Crystals that contain nickel, calculated shear modulus and transverse speed of sound

This table holds calculated shear modulus and transverse speed of sound for 11 crystals that contain nickel. The method is PET-OMat-S, and the program is UPET 0.3.1.

```
crystal	structure	shear modulus (GPa)	transverse speed of sound (km/s)
Cs4Ni3HgF12	R-3m	16	1.753
NiAu5Sn6	R-3	16	1.234
TiNiGePb	Pmn2_1	29	1.840
NiCuSnBi	Pmm2	34	1.877
TaNi2Si	P4mm	37	1.863
Al4NiCu2Rh	Pmm2	51	2.832
Al3FeNi4	Cmmm	56	2.934
Ni3Pd	Pmmn	59	2.450
TiAl3Ni4	Im-3m	62	3.192
Al4NiPtRu2	R-3m	87	3.154
MnFeNi2Pt4	I4/mmm	91	2.446
```

The transverse speed of sound is highest for TiAl3Ni4, at 3.192 km/s, and lowest for NiAu5Sn6, at 1.234 km/s. As shear modulus rises, transverse speed of sound mostly rises too. MnFeNi2Pt4 and Al3FeNi4 break the pattern. The shear modulus of MnFeNi2Pt4 is higher (91 GPa against 56 GPa), but its transverse speed of sound is lower (2.446 km/s against 2.934 km/s). For the 4 crystals that contain aluminium, the mean transverse speed of sound comes to 3.028 km/s. The remaining crystals give 1.923 km/s.